**Calculated longitudinal speed of sound and shear modulus of crystals that contain oxygen**

Using PBEsol as implemented in VASP, we computed the longitudinal speed of sound and shear modulus of 15 crystals that contain oxygen. The table below summarizes these values. No calculation is needed for the mean atomic mass, which follows from the formula of each crystal.

```
crystal,mean atomic mass (u),longitudinal speed of sound (km/s),shear modulus (GPa)
Cs2CuAgO2 (C2/m),78,2.507,6
KLiO (I4/mmm),21,4.946,10
NaAgH2O2 (P2_12_12),27,3.115,12
Rb2KVO8 (I-42m),32,3.863,14
TaNbO5 (Cm),51,4.490,24
Mg2ZnCdO4 (Amm2),36,5.764,28
La2HfPbO6 (R-3),76,4.468,46
ScNbPb2O6 (Amm2),65,4.718,49
Ba2CdWO6 (Fm-3m),67,5.243,57
Al2GaInO6 (Cm),33,7.000,68
YNbO4 (C2/c),41,6.608,68
CaMgO2 (P4/mmm),24,8.674,94
ScZn2Al3O8 (R-3m),27,8.287,94
SeO3 (R-3c),32,7.312,124
Sr2SiGeO6 (Pmma),37,8.066,141
```

The longitudinal speed of sound and the shear modulus largely move together, so a higher longitudinal speed of sound mostly comes with a higher shear modulus. Compare KLiO with La2HfPbO6. The longitudinal speed of sound is higher for KLiO (4.946 km/s against 4.468 km/s), but the shear modulus of KLiO is lower (10 GPa against 46 GPa). The values of the shear modulus span from 6 GPa, found for Cs2CuAgO2, to 141 GPa, found for Sr2SiGeO6. These results do not indicate whether each crystal can be made in practice, and some of the structures exist only on paper.